For 10 crystals that contain oxygen, the band gap on the k-point mesh and formation energy were calculated with PBE+U using VASP, and the results are collected in the following table. A gap below 0.1 eV counts as zero.

```
crystal     structure  gap on the k-point mesh (eV)  formation energy (eV/atom)
RbGdMo2O8        C2/c                          3.47                       -2.57
MnWO3F2          Cmcm                          3.17                       -2.51
FeSO4F           C2/c                          2.47                       -1.99
SrCo2Ge2O7     Pmn2_1                          2.09                       -2.07
La4CoO7          C2/m                          2.07                       -3.41
Ga2NiO4          Imma                          1.54                       -2.01
MnCr2FeO6        C2/c                          1.43                       -1.83
RbCo2O3          R-3m                          0.24                       -1.33
KCrAgO3          Cmcm                          0.23                       -1.50
NaMn3Fe2O8        R3m                          0.20                       -1.81
```

On the whole, a higher formation energy goes with a smaller band gap on the k-point mesh in this table. MnWO3F2 and La4CoO7 run against this tendency: the formation energy of MnWO3F2 is higher (-2.51 eV/atom against -3.41 eV/atom), yet its band gap on the k-point mesh is larger (3.17 eV against 2.07 eV).